# Worked example: band gaps of crystals that contain chlorine

Below you will find 10 crystals that contain chlorine, together with their band gaps. These numbers were calculated using GPAW and PBE+D3(BJ). A separate method, PBE, was used to relax the crystal structures before these calculations were run. The mean atomic mass in the table is not a result of the calculations. It follows directly from the chemical formula.

```
crystal         structure  mean atomic mass (u)  band gap (eV)
CaClF            P6_3/mmc                  31.5           5.54
AuTe2Cl              Cmcm                 121.9           0.00
In7CCl12              R-3                  62.1           0.00
Cs2Ba2I3Cl3          Pmmm                 102.8           3.77
Na6BrClO2          P4/mmm                  28.5           1.97
GaCuAsCl       I2_12_12_1                  60.9           0.22
KLaCl4               R-3m                  53.3           4.01
RbClO3                R3m                  33.8           5.47
Cs2InBiBr4Cl2      I4/mmm                  98.0           0.92
K2NaCl3             P-3m1                  34.6           4.98
```

There is a tendency here: the higher the mean atomic mass, the smaller the band gap. It does not hold for every pair. Not every pair follows this. The band gap of Cs2Ba2I3Cl3 (3.77 eV) is larger than that of GaCuAsCl (0.22 eV), even though Cs2Ba2I3Cl3 has a higher mean atomic mass, 102.8 u against 60.9 u. We see this again for K2NaCl3 and Na6BrClO2. Here K2NaCl3 has the higher mean atomic mass, 34.6 u compared with 28.5 u for Na6BrClO2. Even so, its band gap is larger, at 4.98 eV as opposed to 1.97 eV.